# Computed formation energy, maximum atomic spin moment and density for a set of crystals of space group P4/mmm

Values of formation energy, maximum atomic spin moment and density are given for 6 crystals of space group P4/mmm. They were obtained from r2SCAN calculations run in the unnamed code.

```
crystal,formation energy (eV/atom),max. spin moment of an atom (μB),density (g/cm³)
TiCoF6,-3.08,2.6,3.15
ZnFeO2,-1.31,3.5,6.47
ZrRuN2,-0.72,0.4,8.29
EuBi3,-0.51,6.9,10.36
EuPb3,-0.51,6.9,10.74
Mn2Fe4CoPt,-0.07,3.3,9.58
```

No crystal in the table exceeds Mn2Fe4CoPt in formation energy (-0.07 eV/atom), and none falls below TiCoF6 (-3.08 eV/atom). Crystals with a higher density tend to have a higher formation energy. Counter to this, EuPb3 combines a higher density than Mn2Fe4CoPt (10.74 g/cm³ against 9.58 g/cm³) with a lower formation energy (-0.51 eV/atom against -0.07 eV/atom).